Calculated defect formation energy, outward shift of the neighbours and maximum shift of a host atom of point defects in crystals that contain nitrogen

For 16 point defects in crystals that contain nitrogen I ran MACE-MPA-0 calculations in MACE 0.3.16. The table shows the resulting defect formation energy, outward shift of the neighbours and maximum shift of a host atom.

| crystal | crystal structure | defect | defect formation energy (eV) | mean outward shift of neighbours (Å) | max. shift of a host atom (Å) |
|---|---|---|---|---|---|
| Ge2SiN4 | P2_1/m | Ge vacancy (site 2 of 2), cell of 27 atoms | 8.9 | 0.0 | 0.3 |
| YSc3AlN5 | Cm | Sc vacancy (site 1 of 3), cell of 49 atoms | 6.9 | 0.2 | 0.2 |
| Ta2W2CN3 | Cmm2 | W-on-Ta antisite, cell of 32 atoms | 1.2 | 0.0 | 0.0 |
| ScAl2N3 | P6_3mc | N vacancy (next to 1 Al and 3 Sc), cell of 47 atoms | 4.4 | 0.0 | 0.1 |
| SiGe3Sn2N8 | R3m | Ge vacancy, cell of 27 atoms | 5.9 | 0.2 | 0.6 |
| ScGaN2 | Pmmn | N-on-Ga antisite, cell of 32 atoms | 4.7 | 0.0 | 0.4 |
| Si9Ge3N16 | P1 | Si vacancy (site 8 of 9), cell of 27 atoms | 9.3 | 0.4 | 1.1 |
| HfTiNbN3 | I4mm | Nb-on-Ti antisite, cell of 30 atoms | 1.3 | 0.1 | 0.1 |
| Si3Ge3N8 | C2 | Si vacancy (site 1 of 2), cell of 27 atoms | 9.3 | 0.2 | 0.8 |
| Zr2HfNb3N6 | Amm2 | Hf-on-Nb antisite (site 1 of 3), cell of 24 atoms | -1.5 | 0.0 | 0.0 |
| AlGa2N3 | Cm | Ga vacancy (site 4 of 4), cell of 23 atoms | 6.9 | 0.2 | 0.2 |
| LiZnN | half-Heusler | N vacancy, cell of 47 atoms | 2.0 | 0.1 | 0.1 |
| ScInN2 | R-3m | N vacancy, +2% biaxial strain in the (0001) plane, cell of 27 atoms | 2.1 | 0.0 | 0.2 |
| ZrTiN2 | C2/m | Ti vacancy (site 1 of 2), cell of 23 atoms | 2.5 | 0.1 | 0.1 |
| YSc2In2N5 | Cm | N vacancy (next to 3 In and 3 Sc), cell of 29 atoms | 1.9 | 0.0 | 0.2 |
| V2N | P-31m | N vacancy (site 2 of 2), cell of 26 atoms | 3.1 | 0.0 | 0.0 |

The maximum shift of a host atom and the defect formation energy follow each other fairly well: a larger maximum shift of a host atom mostly means a higher defect formation energy, with some exceptions. I'd point to the N vacancy in YSc2In2N5 and the N vacancy in ScAl2N3 as one exception. The maximum shift of a host atom is 0.2 Å for the N vacancy in YSc2In2N5 and 0.1 Å for the N vacancy in ScAl2N3, while the defect formation energy is 1.9 eV for the N vacancy in YSc2In2N5 and 4.4 eV for the N vacancy in ScAl2N3, so the defect formation energy of the N vacancy in YSc2In2N5 is lower despite its larger maximum shift of a host atom. Taking only the 4 crystals that contain germanium, the average defect formation energy is 8.4 eV. The remaining crystals average 3.0 eV.

The defect energies are for neutral defects, with atoms exchanged with the pure elements.